### Computed Poisson's ratio and entropy at 298 K for a set of crystals that contain zinc

The following table contains the calculated Poisson's ratio and entropy at 298 K for 9 crystals that contain zinc. All values were obtained with PET-OMAD-S in UPET.

```
crystal   structure  Poisson's ratio  entropy at 298 K (J/(K·mol of atoms))
SrZnAsF      P4/nmm            0.268                                     35
MgZn3O4       Pm-3m            0.287                                     21
ZnCO3          R-3c            0.301                                     16
Zn3HgTe4      P-43m            0.318                                     44
MgZnTe2       P-4m2            0.327                                     40
HgZnTe2       P-4m2            0.336                                     48
MgZnS2        P-4m2            0.342                                     28
ZrZnIr2     Heusler            0.353                                     35
MgZn2O3        P3m1            0.359                                     20
```

The highest entropy at 298 K in the set belonged to HgZnTe2, at 48 J/(K·mol of atoms), while ZnCO3 had the lowest entropy at 298 K, at 16 J/(K·mol of atoms). In this set of crystals, the entropy at 298 K varied without any apparent dependence on the Poisson's ratio.